Calculations with LDA in GPAW gave the density, density of states near the Fermi level and mean nearest-neighbour distance of the 8 crystals that contain boron shown below. Mean atomic masses are taken from the formulas, not from the calculations.

| crystal | mean atomic mass (u) | density (g/cm³) | DOS within 0.2 eV of the Fermi level (states/eV per atom) | mean nearest-neighbour distance (Å) |
|---|---|---|---|---|
| LaB3C3 (R3m) | 30 | 5.135 | 0.2 | 1.670 |
| LuB6 (Pm-3m) | 34 | 6.135 | 0.1 | 1.789 |
| ReB2 (P6_3/mmc) | 69 | 13.072 | 0.2 | 1.937 |
| YCo2B2 (I4/mmm) | 46 | 6.808 | 0.3 | 2.142 |
| Sc3InB (Pm-3m) | 52 | 4.508 | 1.1 | 2.479 |
| TiB (rock salt) | 29 | 4.403 | 0.6 | 2.228 |
| Hf4BC3 (Pm-3m) | 95 | 12.844 | 0.3 | 2.308 |
| LaLu3B (Pm-3m) | 135 | 9.464 | 1.2 | 2.658 |

Crystals with a higher density of states near the Fermi level tend to have a larger mean nearest-neighbour distance as well. The trend does not hold for LaB3C3 against LuB6. Although LaB3C3 has a higher density of states near the Fermi level, 0.2 states/eV per atom compared with 0.1 states/eV per atom, its mean nearest-neighbour distance of 1.670 Å is smaller than the 1.789 Å of LuB6. At the two ends of the range in mean nearest-neighbour distance stand LaLu3B, with 2.658 Å, and LaB3C3, with 1.670 Å.